This table holds calculated density and volume per atom for 17 crystals that contain phosphorus. The calculations used PBE and were run in the unnamed plane-wave code. Unlike the other columns, the mean atomic mass follows from the formula alone and needs no calculation.

\begin{tabular}{lrrrr}
\hline
crystal & structure & density (g/cm³) & volume per atom (Å³) & mean atomic mass (u) \\
\hline
In3P & P6/mmm & 6.22 & 25.05 & 93.9 \\
B3P2 & P4/mbm & 2.74 & 11.45 & 18.9 \\
Si3P4 & I4\_1/amd & 2.85 & 17.30 & 29.7 \\
GaSb5P & F-43m & 4.57 & 36.86 & 101.4 \\
Ga5InP6 & Pmmm & 5.03 & 17.88 & 54.1 \\
VBe2P3 & P-3m1 & 3.50 & 12.79 & 27.0 \\
RbP3 & R-3m & 1.94 & 38.10 & 44.6 \\
RbP2O5 & P6mm & 2.58 & 18.29 & 28.4 \\
Al4BSbP2 & Pmn2\_1 & 3.01 & 20.87 & 37.8 \\
ScBSbP3 & Cmmm & 3.19 & 23.48 & 45.1 \\
SiP5 & P-4m2 & 2.49 & 20.37 & 30.5 \\
B3P & I4/mmm & 2.98 & 8.84 & 15.9 \\
RbP2 & Pmmm & 3.37 & 24.23 & 49.1 \\
In3PS3 & P6mm & 4.92 & 22.75 & 67.4 \\
Ru3P & Cu3Au type & 10.34 & 13.42 & 83.5 \\
InP & P6\_3/mmc & 5.59 & 21.66 & 72.9 \\
BiP & CsCl type & 8.60 & 23.18 & 120.0 \\
\hline
\end{tabular}

Crystals with a higher mean atomic mass mostly have a higher density as well. Against this trend, RbP3 has a density of 1.94 g/cm³, which is lower than the 3.50 g/cm³ of VBe2P3, although its mean atomic mass of 44.6 u is higher than the 27.0 u of VBe2P3.

The volume per atom of RbP3 is 38.10 Å³, while that of VBe2P3 is 12.79 Å³. This difference is why RbP3 is less dense despite its heavier atoms. The mean density is 2.63 g/cm³ for the 3 crystals that contain rubidium and 4.72 g/cm³ for all other crystals in the table. In this set, Ru3P has the highest density and RbP3 the lowest density, with values of 10.34 g/cm³ and 1.94 g/cm³.